Calculated minimum direct gap, mean nearest-neighbour distance and density of crystals of two elements

The minimum direct gap, mean nearest-neighbour distance and density in this table rest on calculations with N12 in VASP and cover 13 crystals of two elements.

| crystal | minimum direct gap (eV) | mean nearest-neighbour distance (Å) | density (g/cm³) |
|---|---|---|---|
| BaO (rock salt) | 2.154 | 2.75 | 6.121 |
| ZnTe (wurtzite) | 1.325 | 2.64 | 5.674 |
| SrO (P6_3/mmc) | 2.755 | 2.45 | 4.327 |
| GaAs (wurtzite) | 0.494 | 2.44 | 5.337 |
| Ga3Os (P4_2/mnm) | 0.960 | 2.44 | 9.515 |
| SrO (zinc blende) | 3.452 | 2.40 | 4.038 |
| SrS2 (Immm) | 1.704 | 2.40 | 3.252 |
| FeSi (P2_13) | 0.206 | 2.26 | 6.407 |
| ZrO2 (fluorite) | 3.910 | 2.19 | 6.367 |
| GaN (rock salt) | 2.879 | 2.10 | 7.539 |
| ZrO2 (I4_1/amd) | 4.268 | 2.06 | 4.861 |
| ZrO2 (Pbcn) | 4.408 | 2.03 | 5.600 |
| BeO (rock salt) | 9.112 | 1.80 | 3.576 |

In most pairs of crystals, the one with the larger mean nearest-neighbour distance has the smaller minimum direct gap. One exception involves BaO and FeSi. The mean nearest-neighbour distance of BaO (2.75 Å) exceeds that of FeSi (2.26 Å), while its minimum direct gap (2.154 eV) is larger than that of FeSi (0.206 eV).